Listed here are 6 point defects in crystals that contain zirconium together with their distance to the site's neighbours and change in volume per atom. The values were computed with rev-vdW-DF2 in Quantum ESPRESSO 7.5.

```
crystal     crystal structure                                              defect  mean distance to neighbours (Å)  change in volume (%)
ZrTi2Se3S3               P3m1                                            16.7% As                             2.67                  -1.5
ZrCl3                P6_3/mcm  16.7% Hf, +1.6% biaxial strain in the (0001) plane                             2.51                  -0.4
ZrMoTe4                 P-6m2                                            2.78% Br                             2.66                  -0.1
ZrHf2TiSe8              P-3m1                                            3.12% Bi                             3.06                   0.4
ZrTiPt2Te8               P2/m                                            12.5% Bi                             2.79                   0.9
Zr2Te3Se                 P3m1   8.33% I, −0.5% biaxial strain in the (0001) plane                             2.99                   1.5
```

Among these crystals the change in volume per atom is largest for Zr2Te3Se with 8.33% I (1.5 %) and smallest for ZrTi2Se3S3 with 16.7% As (-1.5 %). In general, the change in volume per atom is larger where the distance to the site's neighbours is larger. One departure from this concerns ZrTi2Se3S3 with 16.7% As and ZrCl3 with 16.7% Hf. Although the distance to the site's neighbours of ZrTi2Se3S3 with 16.7% As is larger, at 2.67 Å against 2.51 Å, its change in volume per atom is smaller, at -1.5 % against -0.4 %. A nearly equal distance to the site's neighbours (2.67 Å for ZrTi2Se3S3 with 16.7% As, 2.66 Å for ZrMoTe4 with 2.78% Br) does not bring an equal change in volume per atom here: the values are -1.5 % and -0.1 %.